**Computed band gap on the k-point mesh, formation energy and maximum atomic spin moment of crystals of space group I-4 that contain fluorine**

The band gap on the k-point mesh, formation energy and maximum atomic spin moment given here for 14 crystals of space group I-4 that contain fluorine were obtained by calculation, using PBE+U as implemented in VASP 6.6.1. Gaps under 0.1 eV are given as zero.

```
crystal,gap on the k-point mesh (eV),formation energy (eV/atom),max. spin moment of an atom (μB)
ZrMnCu2F8,0.61,-2.79,4.7
HfMnCu2F8,0.43,-2.81,4.7
Li2ZrMnF8,4.97,-3.55,4.7
Li2TiMnF8,2.43,-3.33,4.7
KFe4F13,3.27,-2.56,4.4
RbMn4F13,2.04,-2.71,3.9
Li2HfFeF8,4.68,-3.47,3.8
Li2ZrFeF8,4.06,-3.44,3.8
NaCo4F13,2.10,-2.17,3.2
RbCr4F13,2.48,-2.86,2.9
Li2HfCoF8,4.02,-3.40,2.8
CsNi4F13,1.96,-1.88,2.2
CaVCu2F8,0.00,-2.74,1.9
CaLi2VF8,2.31,-3.35,1.0
```

The highest formation energy in the table belongs to CsNi4F13, at -1.88 eV/atom. The lowest belongs to Li2ZrMnF8, at -3.55 eV/atom. Crystals with a higher formation energy mostly have a smaller band gap on the k-point mesh, though not in every case. Not every pair follows the trend. KFe4F13, whose formation energy is higher than that of HfMnCu2F8 (-2.56 eV/atom versus -2.81 eV/atom), has a band gap on the k-point mesh of 3.27 eV, which is larger than the 0.43 eV found for HfMnCu2F8. Among the crystals, 6 contain lithium. Their mean formation energy is -3.42 eV/atom, compared with -2.56 eV/atom for the others. HfMnCu2F8 and RbCr4F13 are a useful pair to compare. Their formation energy is nearly equal, -2.81 eV/atom and -2.86 eV/atom, while the band gap on the k-point mesh differs clearly, 0.43 eV and 2.48 eV.